Calculated values of minimum direct gaps for crystals that contain oxygen

I ran MS2 calculations in VASP 6.6.1 for 13 crystals that contain oxygen, and the table gives the minimum direct gaps that came out of them. The crystal structures used here had already been relaxed with PBE. The column for mean atomic mass needs no calculation. It follows from the formula of each crystal.

| crystal | structure | mean atomic mass (u) | minimum direct gap (eV) |
|---|---|---|---|
| SrZrO3 | Imma | 45.4 | 3.971 |
| LaYAl2O6 | I-42m | 37.8 | 3.924 |
| YScO3 | P3m1 | 36.4 | 4.276 |
| Ba2TiSnO6 | P4/mmm | 53.7 | 2.948 |
| Ba2TaBiO6 | Amm2 | 76.1 | 1.064 |
| CO2 | P6_222 | 14.7 | 6.947 |
| AlInO3 | I4/mcm | 38.0 | 0.848 |
| Lu2ScAlO6 | P4/mmm | 51.8 | 2.828 |
| ScAlO3 | Pnma | 24.0 | 5.243 |
| YScO3 | P6_3/mmc | 36.4 | 3.538 |
| Y2TeO2 | I4/mmm | 67.5 | 2.539 |
| YAlSi2O7 | C2 | 25.8 | 5.173 |
| TiGeO4 | Cmmm | 30.7 | 1.569 |

Crystals with a larger minimum direct gap mostly have a lower mean atomic mass. The tendency does not hold for SrZrO3 and TiGeO4. The minimum direct gap of SrZrO3 is 3.971 eV and that of TiGeO4 is 1.569 eV, but the mean atomic mass of SrZrO3, 45.4 u, is higher than the 30.7 u of TiGeO4. I find the largest minimum direct gap for CO2, 6.947 eV, and the smallest for AlInO3, 0.848 eV. Whether all of these crystals can be made is not something these calculations reveal, and some exist only on paper.